Fermi velocity, maximum atomic spin moment and density of states near the Fermi level of crystals that contain molybdenum

Below are 11 crystals that contain molybdenum with their Fermi velocity, maximum atomic spin moment and density of states near the Fermi level. We computed them with PBEsol, using FLEUR MaX-R8.1. All crystal structures had been relaxed with PBE before these calculations.

| crystal | structure | mean Fermi velocity (×10⁵ m/s) | max. spin moment of an atom (μB) | DOS within 0.2 eV of the Fermi level (states/eV per atom) |
|---|---|---|---|---|
| MnMoN2 | P-6m2 | 1.800 | 2.7 | 0.5 |
| Co3Mo | P-6m2 | 3.074 | 1.7 | 1.1 |
| MnMoP2 | P-3m1 | 3.792 | 1.7 | 0.5 |
| VMoTe2 | P-3m1 | 2.796 | 1.4 | 0.6 |
| CoRu2Mo | P-6m2 | 3.515 | 1.4 | 1.1 |
| AlCu2Mo | F-43m | 2.581 | 0.8 | 0.9 |
| CoNi2Mo | F-43m | 1.810 | 0.7 | 1.2 |
| Ti2FeMo | P2/m | 3.061 | 0.6 | 1.2 |
| Al2Mo | antifluorite | 3.576 | 0.6 | 1.2 |
| RuMo | CsCl type | 3.138 | 0.2 | 2.1 |
| Co3Mo | Cu3Au type | 2.193 | 0.0 | 1.0 |

- In most cases, the crystal with the larger maximum atomic spin moment has the lower density of states near the Fermi level.
- CoNi2Mo is an exception. Its maximum atomic spin moment is larger than that of Co3Mo (Cu3Au type) (0.7 μB against 0.0 μB), but its density of states near the Fermi level is higher (1.2 states/eV per atom against 1.0 states/eV per atom).
- Across the table, the maximum atomic spin moment ranges from 0.0 μB for Co3Mo (Cu3Au type) to 2.7 μB for MnMoN2.